The following table brings together 16 crystals of space group Pm, with effective electron mass and minimum direct gap for each, as calculated with PBE in the program ABINIT 10.8.3.

```
crystal        electron mass (mₑ)  minimum direct gap (eV)
Cd4Te2SeS                    0.06                     0.33
AlGa3In4N8                   0.07                     0.44
Ge3Sn3N8                     0.14                     0.57
Cs2SnPbBr3Cl3                0.22                     1.42
Al3GaP2N2                    0.23                     0.76
Si2GeSn3N8                   0.23                     1.21
Y3Sc4GaN8                    0.24                     0.39
Cd3PbTe2Se2                  0.29                     1.02
KNaTe2H2                     0.30                     2.14
ScAl2GaN4                    0.31                     3.26
Al2GaBN4                     0.32                     3.22
Al3GaO6                      0.34                     3.19
Zn3PbTe2Se2                  0.35                     1.01
Si5GeN8                      0.46                     4.06
Mg3PbTe2Se2                  0.66                     1.81
BaSrTi2O6                    0.78                     2.65
```

The largest effective electron mass in the table belongs to BaSrTi2O6, at 0.78 mₑ, while Cd4Te2SeS sits at the other end with 0.06 mₑ. As a rule, crystals with a larger effective electron mass here also have a larger minimum direct gap, though the pattern is not without exceptions.

The trend does not always hold. Mg3PbTe2Se2 has a larger effective electron mass than ScAl2GaN4 (0.66 mₑ against 0.31 mₑ), yet its minimum direct gap is smaller: 1.81 eV compared with 3.26 eV. Another counterexample comes from Zn3PbTe2Se2 and KNaTe2H2. Although Zn3PbTe2Se2 has a larger effective electron mass (0.35 mₑ versus 0.30 mₑ), its minimum direct gap is smaller than that of KNaTe2H2, at 1.01 eV against 2.14 eV.